Listed below are 8 crystals of space group P3m1 that contain oxygen together with their volume per atom, Debye temperature, formation energy and bulk modulus. The values come from MACE-MPA-0 calculations performed in MACE 0.3.16.

| crystal | volume per atom (Å³) | elastic Debye temperature (K) | formation energy (eV/atom) | bulk modulus (GPa) |
|---|---|---|---|---|
| LaGdTeO2 | 21.3 | 293.07 | -3.009 | 86.6 |
| CaZn2CdO4 | 14.9 | 279.85 | -1.751 | 97.4 |
| CaTiSeO2 | 15.2 | 406.13 | -2.517 | 102.5 |
| MgZn4CdO6 | 13.1 | 362.78 | -1.679 | 115.7 |
| BaSr2Ti3O9 | 12.7 | 477.46 | -3.270 | 121.0 |
| Zn2CuO3 | 12.2 | 334.02 | -1.205 | 123.1 |
| Zn3CuO4 | 12.3 | 347.35 | -1.301 | 128.3 |
| LuInO3 | 12.8 | 263.47 | -2.677 | 155.7 |

A higher bulk modulus usually goes with a smaller volume per atom in this table. The trend does not hold for LuInO3 and Zn2CuO3. Although the bulk modulus of LuInO3 is higher (155.7 GPa compared with 123.1 GPa), its volume per atom of 12.8 Å³ is larger than the 12.2 Å³ of Zn2CuO3.